The table lists the densities of states near the Fermi level of 8 crystals that contain selenium, calculated with PBEsol in PySCF 2.15.1. Geometries were relaxed with PBE+D3(BJ) in a preceding step. Unlike the other columns, the mean atomic mass follows directly from the formula.

```
crystal            mean atomic mass (u)  DOS within 0.2 eV of the Fermi level (states/eV per atom)
HfNbSe4 (P2/m)                     97.9                                                      0.412
TiMoTeSe3 (P3m1)                   84.7                                                      0.301
TiSnSe2S2 (P2/m)                   64.8                                                      0.256
TaSnSe2S2 (Pm)                     87.0                                                      0.409
HfTaTe2Se2 (Pm)                   128.8                                                      0.441
NbSe2 (R3m)                        83.6                                                      0.843
Nb2SeS3 (P3m1)                     60.2                                                      0.873
Hf2TaSe3S3 (P3m1)                  96.8                                                      0.280
```

The density of states near the Fermi level is highest for Nb2SeS3 (0.873 states/eV per atom) and lowest for TiSnSe2S2 (0.256 states/eV per atom). No clear trend links mean atomic mass and density of states near the Fermi level across these crystals. The density of states near the Fermi level averages 0.709 states/eV per atom over the 3 crystals that contain niobium and 0.337 states/eV per atom over all others.